## Elastic constant C11 and transverse speed of sound in a set of elemental crystals

We consider 8 elemental crystals. Their elastic constant C11 and transverse speed of sound were calculated with GPAW 26.7.0 at the LDA level and are listed below.

```
crystal  structure  C11 (GPa)  transverse speed of sound (km/s)
C           I4/mmm      983.6                             11.27
C          diamond     1107.2                             12.27
Sn         diamond       68.2                              2.02
Se          P3_121       53.7                              2.12
Ti          P6/mmm      212.6                              3.51
Ge         diamond      122.5                              3.05
Al             hcp      122.7                              2.78
Si         diamond      161.0                              5.17
```

In general, a higher transverse speed of sound goes together with a higher elastic constant C11. Compare Se with Sn. The transverse speed of sound is higher for Se (2.12 km/s, against 2.02 km/s), while the elastic constant C11 of Se is lower (53.7 GPa, against 68.2 GPa). The highest transverse speed of sound is found for C (diamond) and the lowest for Sn.